Using VASP with BLYP, density and volume per atom were computed for 14 crystals of three elements, and these values make up the table below. The mean atomic mass is not a calculated result: it follows directly from the formula.

```
crystal   structure  density (g/cm³)  mean atomic mass (u)  volume per atom (Å³)
AlGaO3           Cc             3.53                 28.94                 13.60
NbSiAs       P4/nmm             6.27                 65.30                 17.29
ZrNb3C4        Cmmm             7.17                 52.25                 12.09
TiTa2Si2     P4/mbm             9.57                 93.19                 16.18
Ti3Al2W      P4/mmm             6.29                 63.57                 16.77
NaBeAs     P6_3/mmc             2.99                 35.64                 19.76
TiNb2Si2     P4/mbm             5.88                 57.97                 16.38
Zr3TaC4        Cmmm             8.05                 62.83                 12.97
Zr2AlC     P6_3/mmc             5.08                 55.36                 18.08
Nb2AlC     P6_3/mmc             6.09                 56.20                 15.33
B2AsP         P-4m2             3.99                 31.88                 13.27
TaHO3          R-3c             8.11                 45.99                  9.42
Al3GaO6          R3             4.41                 24.67                  9.28
MgCdO2           Pm             4.70                 42.18                 14.91
```

As a rule, though not without exceptions, a higher density goes together with a higher mean atomic mass in this table. TaHO3 runs against this trend. Its density is higher than that of NbSiAs (8.11 g/cm³ against 6.27 g/cm³), yet its mean atomic mass is lower (45.99 u against 65.30 u). Although its atoms are heavier, NbSiAs is the less dense of the two. The reason is that they take up more room: the volume per atom is 17.29 Å³ for NbSiAs against 9.42 Å³ for TaHO3, and density is the mean atomic mass divided by the volume per atom. Of all entries, TiTa2Si2 shows the highest density (9.57 g/cm³), while NaBeAs shows the lowest (2.99 g/cm³).